## Sheets that contain tungsten and their mean nearest-neighbour distance and minimum direct gap

For 7 sheets that contain tungsten, the table gives mean nearest-neighbour distance and minimum direct gap. The values come from rev-vdW-DF2 calculations run in CP2K 2026.2.

```
crystal                     form  mean nearest-neighbour distance (Å)  minimum direct gap (eV)
WTeSe                   2 layers                                 2.63                      0.7
WTe2      turned 180°, Te over W                                 2.76                      1.0
WMoTe3Se            single layer                                 2.65                      1.1
WMoSe4              single layer                                 2.55                      1.5
WSe2                    3 layers                                 2.55                      1.5
WMoSeS3             single layer                                 2.43                      1.6
WS2           parallel, S over S                                 2.42                      1.9
```

As a rule, the entries with a larger minimum direct gap are those with a smaller mean nearest-neighbour distance. WTe2 and WTeSe go against this: WTe2 has the larger minimum direct gap of the two (1.0 eV against 0.7 eV), yet its mean nearest-neighbour distance is larger, 2.76 Å against 2.63 Å. The minimum direct gap is largest for WS2 and smallest for WTeSe, at 1.9 eV and 0.7 eV respectively.